## Calculated lattice parameters a for crystals of space group P-4m2 that contain antimony

Listed here are 8 crystals of space group P-4m2 that contain antimony with their lattice parameters a, as calculated with r2SCAN+D4 in VASP. The column of mean atomic mass needs no calculation, since the formula fixes it.

| crystal | mean atomic mass (u) | a (Å) |
|---|---|---|
| InAlSb2 | 96.3 | 4.48 |
| GaInSb2 | 107.0 | 4.46 |
| Al2GaInSb4 | 90.7 | 4.41 |
| GaAlSb2 | 85.1 | 4.34 |
| Ga2SbAs | 84.0 | 4.16 |
| Ga2SbP | 73.0 | 4.08 |
| GaBSb2 | 81.0 | 3.98 |
| Ga2SbN | 68.8 | 3.65 |

Of the crystals listed, InAlSb2 has the largest lattice parameter a, 4.48 Å, and Ga2SbN the smallest, 3.65 Å. I see a general tendency for the lattice parameter a to be larger in crystals whose mean atomic mass is higher. The lattice parameter a of GaInSb2 is smaller than that of InAlSb2 (4.46 Å against 4.48 Å), even though GaInSb2 has the higher mean atomic mass (107.0 u against 96.3 u). In the series Ga2SbN 3.65 Å, Ga2SbP 4.08 Å, Ga2SbAs 4.16 Å a single element is replaced by the next one down its group each time, and each replacement raises the lattice parameter a. A mean lattice parameter a of 4.45 Å for the 3 crystals that contain indium stands against a mean of 4.04 Å for all others.